# Band gap, effective electron mass and effective hole mass of crystals that contain aluminium

This table gathers calculated band gap, effective electron mass and effective hole mass for 8 crystals that contain aluminium. The calculations were done in VASP 6.6.1 with mBJ. The crystal structures had been relaxed with PBEsol before these calculations. Unlike the other columns, the mean atomic mass is not calculated here but taken from the formula.

| crystal | structure | band gap (eV) | electron mass (mₑ) | hole mass (mₑ) | mean atomic mass (u) |
|---|---|---|---|---|---|
| Mg2Al3GaO8 | Cm | 5.5 | 0.411 | 1.79 | 23.4 |
| LuTa2AlO8 | P2 | 5.0 | 2.190 | 2.32 | 57.7 |
| CaZrAl2O6 | P4/mmm | 2.6 | 0.800 | 0.93 | 28.1 |
| SrZrAl2O6 | P4/mmm | 2.5 | 0.819 | 0.94 | 32.9 |
| YAl2InN4 | P3m1 | 2.4 | 0.345 | 0.68 | 39.2 |
| Al3Ga2BAs6 | P31m | 1.4 | 0.140 | 0.28 | 56.7 |
| YScAlN3 | I4mm | 1.3 | 0.368 | 0.49 | 33.8 |
| Al5GaSb4P2 | Cm | 1.1 | 0.335 | 0.32 | 62.8 |

The effective electron mass and the effective hole mass mostly rise together here. CaZrAl2O6 and Mg2Al3GaO8 go against this. Although CaZrAl2O6 has the larger effective electron mass of the two, 0.800 mₑ against 0.411 mₑ, its effective hole mass is smaller, 0.93 mₑ against 1.79 mₑ. The 4 crystals that contain oxygen have a mean effective hole mass of 1.49 mₑ, the others one of 0.44 mₑ. Of the crystals in the table, LuTa2AlO8 has the largest effective hole mass, at 2.32 mₑ, and Al3Ga2BAs6 has the smallest effective hole mass, at 0.28 mₑ.